## Results for crystals that contain sulfur: effective electron mass and minimum direct gap

The table lists the effective electron mass and minimum direct gap of 13 crystals that contain sulfur, which we calculate with TASK in GPAW. We first relax all structures with r2SCAN and then run the calculations on them.

```
crystal,electron mass (mₑ),minimum direct gap (eV)
GaAuHg2Se3S (Cm),0.09,0.497
CaCo2S4 (spinel),0.79,1.486
Zr3HfS8 (P-43m),0.62,1.869
Sc2TeS2 (Immm),0.84,1.940
NaIrS2 (P-3m1),0.50,1.941
InCu2BS4 (I-4),0.29,2.085
ZnCdSeS (P3m1),0.20,2.287
GaAsS4 (I-4),0.96,2.875
BeCdSeS (Pmm2),0.26,2.970
MgPbSeS (Pmm2),0.48,3.037
LiMg2InS4 (I-42m),0.54,4.354
KMg2InS4 (I-42m),0.42,4.491
SrS (rock salt),0.43,4.516
```

Among the crystals, GaAsS4 reaches the largest effective electron mass with 0.96 mₑ, while GaAuHg2Se3S shows the smallest effective electron mass with 0.09 mₑ. The minimum direct gap does not follow the effective electron mass in any clear way across these crystals. Averaging over the 4 crystals that contain selenium, we obtain an effective electron mass of 0.26 mₑ. The remaining crystals average 0.60 mₑ.